# Table of minimum optical phonon frequency and volume per atom for crystals of space group P2_13

The minimum optical phonon frequency and volume per atom in this table come from PBE calculations in SIESTA 5.4.2 and cover 10 crystals of space group P2_13.

```
crystal  min. optical phonon at Γ (cm⁻¹)  volume per atom (Å³)
AlAg                                55.0                  17.2
PtSi                                52.1                  15.3
AlPt                                88.3                  15.0
OsSi                               121.7                  13.8
IrSi                               109.7                  13.6
RuSi                               161.2                  13.4
CoGe                               157.1                  12.6
NiSi                               111.8                  11.6
FeSi                               203.9                  11.1
CoSi                               193.3                  11.0
```

Where the minimum optical phonon frequency is higher, the volume per atom is usually smaller. One exception is RuSi: its minimum optical phonon frequency is higher than that of NiSi (161.2 cm⁻¹ against 111.8 cm⁻¹), yet its volume per atom is larger (13.4 Å³ against 11.6 Å³). Volume per atom ranges from 11.0 Å³ for CoSi up to 17.2 Å³ for AlAg. The 7 crystals that contain silicon have a mean volume per atom of 12.8 Å³. The others average 14.9 Å³. With PBE, volumes usually come out slightly too large, which makes the densities slightly too low.